### Table of defect formation energy and maximum shift of a host atom for hydrogen interstitials

This table holds calculated values for 12 hydrogen interstitials. It gives their defect formation energy and maximum shift of a host atom. SevenNet-0+D3(BJ) in SevenNet 0.13.0 was used.

| crystal | crystal structure | defect | defect formation energy (eV) | max. shift of a host atom (Å) |
|---|---|---|---|---|
| CdO | zinc blende | H interstitial, cell of 33 atoms | -0.55 | 0.53 |
| NaTeH6O6F | R3 | H interstitial, cell of 31 atoms | -0.44 | 0.66 |
| MgCd3O4 | P-43m | H interstitial, cell of 33 atoms | -0.26 | 0.42 |
| Al2Ga3BSb5As | Cm | H interstitial, cell of 25 atoms | -0.20 | 0.63 |
| SnS2 | CdI2 type | H interstitial, cell of 28 atoms | -0.06 | 0.21 |
| PtSeS | P3m1 | H interstitial, cell of 25 atoms | 0.07 | 0.43 |
| Cs2SnCl6 | Fm-3m | H interstitial, cell of 37 atoms | 0.19 | 0.53 |
| GaAlP2 | P-4m2 | H interstitial, cell of 33 atoms | 0.57 | 0.48 |
| GeO2 | P4_2/mnm | H interstitial, cell of 25 atoms | 0.59 | 0.25 |
| Sb2Te3 | R-3m | H interstitial, cell of 36 atoms | 0.95 | 0.22 |
| WSe2 | P6_3/mmc | H interstitial, cell of 25 atoms | 0.96 | 0.05 |
| CaF2 | fluorite | H interstitial, cell of 25 atoms | 2.34 | 0.03 |

Crystals with a higher defect formation energy mostly have a smaller maximum shift of a host atom. Compare the H interstitial in Cs2SnCl6 and the H interstitial in MgCd3O4. The H interstitial in Cs2SnCl6 has a higher defect formation energy, 0.19 eV against -0.26 eV. Yet its maximum shift of a host atom is larger, 0.53 Å against 0.42 Å. The maximum shift of a host atom ranges from 0.03 Å for the H interstitial in CaF2 to 0.66 Å for the H interstitial in NaTeH6O6F.

The defects are neutral. Their energies are for atoms exchanged with the pure elements.